The table below lists the gap between filled and empty levels and maximum atomic spin moment of 10 point defects in crystals that contain vanadium, as calculated with HSE06 in the unnamed plane-wave code. The calculations were performed on structures that had been relaxed beforehand with r2SCAN.

\begin{tabular}{lrrrr}
\hline
crystal & crystal structure & defect & gap between filled and empty levels (eV) & max. spin moment of an atom (μB) \\
\hline
Mg2VO3 & Immm & O vacancy (site 2 of 2), cell of 47 atoms & 3.569 & 2.34 \\
Ca2VO3 & C2/m & O vacancy (next to 3 Ca and 3 V), cell of 47 atoms & 2.663 & 2.39 \\
CaV2O5 & Pmmn & Cr-doped, cell of 32 atoms & 2.183 & 1.67 \\
BiVO4 & I4\_1/a & Hf-doped, cell of 24 atoms & 1.841 & 0.73 \\
Ba3V2O8 & R-3m & Hf-doped, cell of 26 atoms & 1.558 & 0.43 \\
Hf2TiVO8 & Cm & O vacancy (next to 2 Hf and 1 V), cell of 35 atoms & 1.059 & 1.26 \\
V2O5 & C2/c & Mo-doped, cell of 42 atoms & 1.033 & 0.65 \\
Ta3VO10 & Amm2 & Hf-doped, cell of 42 atoms & 0.957 & 0.26 \\
TaNb2VO10 & Amm2 & 25\% Ti & 0.891 & 0.28 \\
LuVO4 & I4\_1/a & Sn-doped, cell of 24 atoms & 0.053 & 0.27 \\
\hline
\end{tabular}

At 3.569 eV, the gap between filled and empty levels of the O vacancy in Mg2VO3 is the largest in this set. That of Sn-doped LuVO4, at 0.053 eV, is the smallest. The data indicate that maximum atomic spin moment and gap between filled and empty levels tend to increase together. A larger maximum atomic spin moment is mostly accompanied by a larger gap between filled and empty levels. This does not hold for the O vacancy in Ca2VO3 and the O vacancy in Mg2VO3. The maximum atomic spin moment is 2.39 μB for the O vacancy in Ca2VO3 and 2.34 μB for the O vacancy in Mg2VO3, whereas the gap between filled and empty levels is 2.663 eV for the O vacancy in Ca2VO3 and 3.569 eV for the O vacancy in Mg2VO3, so that the gap between filled and empty levels of the O vacancy in Ca2VO3 is smaller.